**Net spin moment per atom and formation energy calculated for crystals of space group R-3m**

This memo collects calculated net spin moment per atom and formation energy for 9 crystals of space group R-3m. The calculations were run with LDA in SIESTA. The mean atomic mass is taken from the formula of each crystal and was not calculated.

| crystal | net moment per atom (μB) | formation energy (eV/atom) | mean atomic mass (u) |
|---|---|---|---|
| Li4Cr3NiO8 | 0.62 | −2.19 | 23.15 |
| Li4Mn3NiO8 | 0.56 | −2.07 | 23.70 |
| NiPt | 0.49 | −0.02 | 126.89 |
| VSnO2 | 0.46 | −1.98 | 50.41 |
| CoNiPt2Si2 | 0.29 | −0.19 | 93.99 |
| Li4Fe3NiO8 | 0.26 | −1.88 | 23.87 |
| Li4Co3NiO8 | 0.06 | −1.80 | 24.45 |
| CoIr | 0.00 | 0.03 | 125.58 |
| FeIr | 0.00 | −0.06 | 124.03 |

The net spin moment per atom and the formation energy mostly move in opposite directions. A crystal with a larger net spin moment per atom usually has a lower formation energy. Comparing NiPt with Li4Fe3NiO8 shows an exception. The net spin moment per atom of NiPt is larger (0.49 μB against 0.26 μB), while its formation energy is higher (−0.02 eV/atom against −1.88 eV/atom). Splitting the table by whether the crystals contain cobalt gives 3 crystals with a mean net spin moment per atom of 0.12 μB, and a mean of 0.40 μB for the rest.